The table below lists the Young's modulus and Poisson's ratio of 15 crystals of three elements, all calculated with PBEsol in the unnamed code.

\begin{tabular}{lrrr}
\hline
crystal & structure & Young's modulus (GPa) & Poisson's ratio \\
\hline
MgBe7C4 & P-43m & 346.40 & 0.184 \\
KInS2 & I4/mcm & 38.53 & 0.256 \\
Al2RhRu & P4/mmm & 309.55 & 0.263 \\
CdSn4Te5 & I4 & 62.01 & 0.285 \\
ZnSiN2 & R3m & 239.37 & 0.285 \\
Co4SiGe3 & R3 & 246.74 & 0.291 \\
LaNbO4 & P2/c & 154.10 & 0.324 \\
CdSnSe2 & R3m & 36.27 & 0.353 \\
NaInS2 & I-42d & 24.00 & 0.360 \\
Ta2RuN3 & P-62m & 272.52 & 0.364 \\
Ca2Ni2O5 & P4/mmm & 123.04 & 0.366 \\
Pd5PtSi3 & Amm2 & 167.30 & 0.367 \\
GaFe6Ge2 & P-62m & 112.92 & 0.389 \\
TaCuW2 & F-43m & 163.86 & 0.390 \\
TaMoC2 & R3m & 138.47 & 0.406 \\
\hline
\end{tabular}

The Poisson's ratio and the Young's modulus show no clear relation to each other in this table. Although the Poisson's ratio of Ta2RuN3 (0.364) is almost equal to that of Ca2Ni2O5 (0.366), their Young's moduli differ markedly, at 272.52 GPa and 123.04 GPa. At one end of the range stands MgBe7C4, whose Young's modulus of 346.40 GPa is the highest in the table, and at the other end NaInS2, with 24.00 GPa.